Point defects in crystals that contain germanium: calculated outward shift of the neighbours and maximum shift of a host atom

In what follows, 18 point defects in crystals that contain germanium are compared by their outward shift of the neighbours and maximum shift of a host atom, all calculated with Tersoff in LAMMPS.

<table>
<tr><th>crystal</th><th>crystal structure</th><th>defect</th><th>mean outward shift of neighbours (Å)</th><th>max. shift of a host atom (Å)</th></tr>
<tr><td>Si5Ge</td><td>Cmc2_1</td><td>Si vacancy (site 2 of 5), cell of 35 atoms</td><td>0.3</td><td>0.39</td></tr>
<tr><td>Si15Ge</td><td>Cm</td><td>Si vacancy (site 3 of 15), cell of 47 atoms</td><td>0.3</td><td>0.43</td></tr>
<tr><td>Si3Ge</td><td>Imm2</td><td>Si vacancy (next to 1 Ge and 3 Si), +1% biaxial strain in the (010) plane, cell of 31 atoms</td><td>0.2</td><td>0.84</td></tr>
<tr><td>Si3Ge4</td><td>R3m</td><td>Si vacancy (site 2 of 6), cell of 41 atoms</td><td>0.2</td><td>0.27</td></tr>
<tr><td>Si4Ge</td><td>R3m</td><td>Si vacancy (site 1 of 8), cell of 39 atoms</td><td>0.2</td><td>0.19</td></tr>
<tr><td>SiGe5</td><td>R3</td><td>Si vacancy (site 1 of 2), cell of 23 atoms</td><td>0.2</td><td>0.16</td></tr>
<tr><td>SiGe15</td><td>P3m1</td><td>Ge vacancy (site 6 of 15), cell of 47 atoms</td><td>0.1</td><td>0.21</td></tr>
<tr><td>Si3Ge5</td><td>R3m</td><td>Si vacancy (site 3 of 3), cell of 31 atoms</td><td>0.1</td><td>0.13</td></tr>
<tr><td>Ge</td><td>P6_3/mmc</td><td>Ge vacancy, cell of 35 atoms</td><td>0.1</td><td>0.11</td></tr>
<tr><td>SiGe7</td><td>Pmn2_1</td><td>Ge vacancy (site 6 of 7), cell of 31 atoms</td><td>0.1</td><td>0.11</td></tr>
<tr><td>Si5Ge7</td><td>P3m1</td><td>Ge vacancy (site 5 of 7), cell of 47 atoms</td><td>0.1</td><td>0.15</td></tr>
<tr><td>SiGe3</td><td>P3m1</td><td>Ge-on-Si antisite (site 1 of 3), cell of 36 atoms</td><td>0.0</td><td>0.04</td></tr>
<tr><td>SiGe4</td><td>C2/m</td><td>Ge-on-Si antisite, cell of 30 atoms</td><td>0.0</td><td>0.03</td></tr>
<tr><td>SiGe9</td><td>R3m</td><td>Si-on-Ge antisite (site 5 of 9), cell of 30 atoms</td><td>0.0</td><td>0.04</td></tr>
<tr><td>SiGe</td><td>C2/m</td><td>Si-on-Ge antisite, −1% biaxial strain in the (11-20) plane, cell of 36 atoms</td><td>0.0</td><td>0.03</td></tr>
<tr><td>Si2Ge3</td><td>R-3m</td><td>Ge vacancy (next to 4 Si), cell of 29 atoms</td><td>−0.1</td><td>0.62</td></tr>
<tr><td>Si5Ge2</td><td>R3m</td><td>Ge vacancy (site 4 of 4), cell of 41 atoms</td><td>−0.1</td><td>0.62</td></tr>
<tr><td>Si7Ge</td><td>Amm2</td><td>Si vacancy (site 3 of 5), cell of 31 atoms</td><td>−0.6</td><td>2.50</td></tr>
</table>

In this table the maximum shift of a host atom and the outward shift of the neighbours show no clear relation.